**The density of states near the Fermi level, distance to the site's neighbours and change in volume per atom of point defects in crystals that contain nickel**

For 15 point defects in crystals that contain nickel, the table gives the density of states near the Fermi level, distance to the site's neighbours and change in volume per atom as PBEsol calculations in VASP yield them.

| crystal | crystal structure | defect | DOS within 0.4 eV of the Fermi level (states/eV per atom) | mean distance to neighbours (Å) | change in volume (%) |
|---|---|---|---|---|---|
| Fe3NiB4 | Pm | 25% C | 0.69 | 1.69 | −1.434 |
| Mn6Ni16P7 | Fm-3m | S-doped, cell of 29 atoms | 0.48 | 2.18 | −0.095 |
| Ni7Si4 | P-6m2 | Cu-doped, cell of 33 atoms | 0.48 | 2.25 | 0.288 |
| CoNi2Si6 | P-3m1 | 12.5% Fe | 0.19 | 2.29 | −0.209 |
| LaFeNi4 | P-6m2 | 12.5% Co | 1.16 | 2.42 | −0.073 |
| NiS | NiAs type | 16.7% Cr | 0.73 | 2.43 | 1.424 |
| ZrNi2 | cubic Laves | 25% Fe | 1.13 | 2.44 | −0.478 |
| NiSi2 | I4/mmm | Al-doped, −0.75% biaxial strain in the (001) plane, cell of 24 atoms | 0.31 | 2.46 | 3.358 |
| Co2NiPtSi4 | Pm | 12.5% Al | 0.35 | 2.51 | 0.975 |
| Fe5Ni3 | C222 | 10% Zn, +2% biaxial strain in the (001) plane | 0.98 | 2.53 | 0.794 |
| AlCo2Ni | I4/mmm | Pt-doped, cell of 32 atoms | 1.17 | 2.55 | 1.633 |
| Ni5Pt3Si2Ge2 | P3m1 | 16.7% Zn | 0.42 | 2.62 | −1.055 |
| Al3Ni2 | R-3m | 12.5% Cu | 0.61 | 2.62 | 0.487 |
| NiPt3 | Cu3Au type | 16.7% Zn | 1.08 | 2.69 | −1.897 |
| TiAl3NiPt | Amm2 | 25% Mg | 0.52 | 2.75 | 0.655 |

The change in volume per atom varies from crystal to crystal without any evident link to the distance to the site's neighbours. For LaFeNi4 with 12.5% Co the distance to the site's neighbours is 2.42 Å and for Al-doped NiSi2 it is 2.46 Å, almost the same, but the change in volume per atom reaches −0.073 % and 3.358 % respectively.